For this comparison I took 7 point defects in crystals that contain tin and calculated their maximum gap near the Fermi level, distance to the site's neighbours and change in volume per atom with r2SCAN, using the unnamed plane-wave code.

```
crystal     crystal structure                      defect  max. gap near the Fermi level (eV)  mean distance to neighbours (Å)  change in volume (%)
Si3Ge2SnN8                 Pm  Hf-doped, cell of 28 atoms                                2.76                           2.0085                 5.004
SrSnO3                   Imma                     2.78% P                                0.97                           2.3931                 2.521
MoSiSn                 P3_212  In-doped, cell of 27 atoms                                0.26                           2.8134                 0.069
ZnSnO3                    R-3                    12.5% Ta                                2.27                           2.0086                 0.930
ThPdSn           half-Heusler                      25% As                                0.37                           2.9338                -2.163
Ga4SnSb2Se              I-42m  As-doped, cell of 40 atoms                                0.31                           2.4861                -1.161
MgSnAsP            I2_12_12_1  Te-doped, cell of 32 atoms                                1.17                           2.8353                 1.974
```

I see a general tendency for the change in volume per atom to be larger when the maximum gap near the Fermi level is larger. It is a tendency, not a law. The rule does not hold for ZnSnO3 with 12.5% Ta compared with SrSnO3 with 2.78% P. Its maximum gap near the Fermi level is larger (2.27 eV versus 0.97 eV), but its change in volume per atom is smaller (0.930 % versus 2.521 %). Likewise, ThPdSn with 25% As has a larger maximum gap near the Fermi level than In-doped MoSiSn (0.37 eV and 0.26 eV), while the change in volume per atom of ThPdSn with 25% As, -2.163 %, is smaller than the 0.069 % of In-doped MoSiSn.